### Density of states near the Fermi level and mean nearest-neighbour distance for a set of films with (11-20) faces

We report the density of states near the Fermi level and mean nearest-neighbour distance of 14 films with (11-20) faces, calculated at the PBEsol level with the unnamed plane-wave code.

| crystal | crystal structure | film | DOS within 0.2 eV of the Fermi level (states/eV per atom) | mean nearest-neighbour distance (Å) |
|---|---|---|---|---|
| TiSnSe(11-20) | P3m1 | 8.4 Å | 0.84 | 2.56 |
| ZrHfTiN3(11-20) | P3m1 | 6.3 Å | 0.47 | 2.07 |
| AuPt(11-20) | WC type | 12.5 Å | 0.61 | 2.69 |
| Mo2O3(11-20) | R-3c | 9.3 Å | 0.27 | 2.01 |
| CoCu3(11-20) | R-3m | 7.5 Å | 0.73 | 2.40 |
| Si3C(11-20) | R3m | 6.6 Å | 0.34 | 1.98 |
| Zr2TaSiC4(11-20) | P3m1 | 8.5 Å | 0.30 | 2.00 |
| AlCo2(11-20) | P-3m1 | 7.9 Å | 1.09 | 2.37 |
| MoN(11-20) | P6_3/mmc | 7.1 Å | 0.60 | 2.09 |
| CoPt(11-20) | WC type | 8.0 Å | 1.34 | 2.47 |
| FeCoNi(11-20) | P3m1 | 6.2 Å | 1.20 | 2.37 |
| ScInCu(11-20) | P6_3/mmc | 4.5 Å | 1.24 | 2.72 |
| Ni2AsP(11-20) | P-6m2 | 8.7 Å | 0.56 | 2.25 |
| Ti2CN(11-20) | R-3m | 4.5 Å | 0.42 | 2.07 |

In general, mean nearest-neighbour distance and density of states near the Fermi level rise together in this set. Compared with FeCoNi(11-20), AuPt(11-20) has a larger mean nearest-neighbour distance (2.69 Å versus 2.37 Å) and yet a lower density of states near the Fermi level (0.61 states/eV per atom versus 1.20 states/eV per atom).

Likewise, Mo2O3(11-20) shows a larger mean nearest-neighbour distance than Si3C(11-20) (2.01 Å versus 1.98 Å), while its density of states near the Fermi level (0.27 states/eV per atom) is lower than that of Si3C(11-20) (0.34 states/eV per atom). The largest mean nearest-neighbour distance in the table belongs to ScInCu(11-20) (2.72 Å), the smallest to Si3C(11-20) (1.98 Å).